## Calculated minimum direct gap, electron affinity and ionisation energy of films that contain gallium

The table below lists the minimum direct gap, electron affinity and ionisation energy of 8 films that contain gallium, as calculated with PBE+D3 in GPAW 26.7.0. The geometries entering the workflow had already been relaxed using PBE, not the method of the property calculations.

| crystal | crystal structure | film | minimum direct gap (eV) | electron affinity (eV) | ionisation energy (eV) |
|---|---|---|---|---|---|
| AlGaO3(0001) | R-3 | 13.4 Å | 3.49 | 3.136 | 6.62 |
| Ga2SbP(11-20) | – | 8 Å, Sb at the surface | 1.45 | 3.486 | 4.82 |
| Ga2InSbAs2(11-20) | P3m1 | 4.3 Å | 1.54 | 3.767 | 5.10 |
| GaSb(110) | zinc blende | 4.4 Å | 1.29 | 3.909 | 4.85 |
| GaInAs2(11-20) | P3m1 | 8.4 Å | 1.13 | 3.994 | 5.12 |
| AlGaSbP(11-20) | R3m | 8.3 Å | 1.17 | 4.058 | 5.02 |
| Ga2PN(11-20) | – | 8 Å, N at the surface | 0.84 | 4.306 | 5.15 |
| GaInAsN(11-20) | P3m1 | 7.4 Å | 0.54 | 4.392 | 4.71 |

The largest minimum direct gap in this set belongs to AlGaO3(0001) (3.49 eV), and the smallest minimum direct gap belongs to GaInAsN(11-20) (0.54 eV). Across the table, crystals with a larger minimum direct gap mostly have a smaller electron affinity, although the link is not strict. A counterexample appears with Ga2InSbAs2(11-20) and Ga2SbP(11-20): with 1.54 eV against 1.45 eV, Ga2InSbAs2(11-20) has the larger minimum direct gap, and still its electron affinity is larger, at 3.767 eV compared with 3.486 eV.